This table holds calculated band gap and formation energy for 19 crystals of space group P2_1, obtained with PBE in SIESTA 5.4.2. The mean atomic mass was derived from the formula rather than computed.

| crystal | mean atomic mass (u) | band gap (eV) | formation energy (eV/atom) |
|---|---|---|---|
| CaLiSiHO4 | 17.51 | 4.87 | -2.55 |
| ZrSiO4 | 30.55 | 4.32 | -3.00 |
| Mg2SiSnN4 | 31.43 | 2.24 | -0.83 |
| AlInBN3 | 32.44 | 2.29 | -0.80 |
| AlInAsN3 | 43.12 | 1.22 | -0.20 |
| YAlInN3 | 45.45 | 1.98 | -1.07 |
| Ni4Si3Ge | 48.96 | 0.00 | -0.42 |
| FePdSi2 | 54.61 | 0.00 | -0.38 |
| Co2SiGe | 54.65 | 0.00 | -0.34 |
| CoPdSi2 | 55.38 | 0.00 | -0.40 |
| NiRuSiGe | 65.12 | 0.00 | -0.40 |
| HfWO4 | 71.05 | 0.00 | -2.53 |
| Pd2TeS3 | 72.77 | 0.00 | -0.13 |
| IrRuSi2 | 87.36 | 0.00 | -0.57 |
| InNi2Sb | 88.49 | 0.00 | 0.14 |
| InCo2Sb | 88.61 | 0.00 | 0.36 |
| CoPtSiGe | 88.68 | 0.00 | -0.24 |
| FePtGe2 | 99.05 | 0.00 | -0.09 |
| Ir2SiGe | 121.29 | 0.00 | -0.31 |

For formation energy, the extremes were InCo2Sb at 0.36 eV/atom and ZrSiO4 at -3.00 eV/atom. As a tendency, crystals with a higher formation energy also showed a higher mean atomic mass. One exception was AlInAsN3: its formation energy was higher than that of IrRuSi2 (-0.20 eV/atom against -0.57 eV/atom), yet its mean atomic mass was lower (43.12 u against 87.36 u). CaLiSiHO4 (-2.55 eV/atom) and HfWO4 (-2.53 eV/atom) were close in formation energy but far apart in mean atomic mass, at 17.51 u and 71.05 u. Taken as a group, the 3 crystals that contain oxygen averaged -2.69 eV/atom in formation energy, the remaining ones -0.35 eV/atom.

Calculated with PBE, band gaps are usually somewhat smaller than in measurements.